**Point defects in crystals that contain oxygen: maximum atomic spin moment and gap between filled and empty levels**

10 point defects in crystals that contain oxygen listed. Their maximum atomic spin moment and gap between filled and empty levels were calculated with HSE06, run in VASP.

<table>
<tr><th>crystal</th><th>crystal structure</th><th>defect</th><th>max. spin moment of an atom (μB)</th><th>gap between filled and empty levels (eV)</th></tr>
<tr><td>Ba5Ta4O15</td><td>P-3m1</td><td>H-doped, cell of 24 atoms</td><td>0.467</td><td>0.00</td></tr>
<tr><td>TaBiO4</td><td>P-1</td><td>Hf-doped, cell of 24 atoms</td><td>0.217</td><td>0.85</td></tr>
<tr><td>SnO2</td><td>P4_2/mnm</td><td>As-doped, cell of 24 atoms</td><td>0.420</td><td>1.00</td></tr>
<tr><td>GeO2</td><td>P3_121</td><td>16.7% Ni</td><td>2.110</td><td>1.25</td></tr>
<tr><td>Ba2LaRuO6</td><td>R-3</td><td>Se-doped, cell of 30 atoms</td><td>2.187</td><td>1.47</td></tr>
<tr><td>SiO2</td><td>rutile</td><td>6.25% H</td><td>0.207</td><td>1.61</td></tr>
<tr><td>LiC2O2</td><td>C2/m</td><td>P-doped, cell of 50 atoms</td><td>0.209</td><td>1.93</td></tr>
<tr><td>ZrO2</td><td>Pca2_1</td><td>Ag-doped, cell of 24 atoms</td><td>0.444</td><td>2.28</td></tr>
<tr><td>Ni2SiO4</td><td>spinel</td><td>Cu-doped, cell of 28 atoms</td><td>1.715</td><td>2.75</td></tr>
<tr><td>HfO2</td><td>P4_2/nmc</td><td>Cr-doped, cell of 24 atoms</td><td>1.980</td><td>4.25</td></tr>
</table>

Gap between filled and empty levels runs from 0.00 eV for H-doped Ba5Ta4O15 up to 4.25 eV for Cr-doped HfO2. Sorting by maximum atomic spin moment says little about gap between filled and empty levels here.